Computed values: volume per atom, band gap and effective hole mass of crystals of space group I4mm

Each row is one of 16 crystals of space group I4mm. The volume per atom, band gap and effective hole mass come from calculations with r2SCAN. The program was VASP.

\begin{tabular}{lrrr}
\hline
crystal & volume per atom (Å³) & band gap (eV) & hole mass (mₑ) \\
\hline
Cs2AgBiI5Br & 43.36 & 1.2 & 0.358 \\
LaAlPbO4 & 12.94 & 2.8 & 0.644 \\
Ba4BiPS & 41.79 & 0.9 & 0.712 \\
Ca3HfSnO7 & 13.63 & 3.8 & 1.302 \\
Ca3HfTiO7 & 12.99 & 2.2 & 1.355 \\
Ge4SnTe2Se3 & 25.89 & 0.4 & 0.126 \\
HfSnPb2O6 & 13.93 & 2.9 & 0.684 \\
SrLaInO4 & 15.34 & 3.3 & 0.715 \\
HfGeN2O & 15.15 & 0.4 & 0.628 \\
Ba4BiPO & 35.13 & 0.9 & 0.320 \\
HfTiPb3O7 & 14.31 & 1.7 & 0.677 \\
Ba4BiPSe & 44.05 & 0.7 & 0.656 \\
LaMgAlO4 & 11.99 & 3.2 & 2.000 \\
Ca3HfGeO7 & 12.64 & 3.6 & 1.341 \\
Sc3AlGaN5 & 10.57 & 0.7 & 0.343 \\
Rb2KAsClF5 & 25.67 & 4.9 & 2.992 \\
\hline
\end{tabular}

Rb2KAsClF5 has the largest effective hole mass in the table, at 2.992 mₑ. Ge4SnTe2Se3 has the smallest effective hole mass, at 0.126 mₑ. Here effective hole mass and band gap mostly rise together. A larger effective hole mass usually comes with a larger band gap. Compare Ba4BiPS and LaAlPbO4. Ba4BiPS has the larger effective hole mass, 0.712 mₑ against 0.644 mₑ. But its band gap, 0.9 eV, is smaller than the 2.8 eV of LaAlPbO4. Down one group the effective hole mass follows no single direction: Ba4BiPO 0.320 mₑ, Ba4BiPS 0.712 mₑ, Ba4BiPSe 0.656 mₑ. Compare LaAlPbO4 and Ba4BiPSe. The effective hole mass is nearly equal, 0.644 mₑ against 0.656 mₑ, but the band gap is not: 2.8 eV for LaAlPbO4, 0.7 eV for Ba4BiPSe.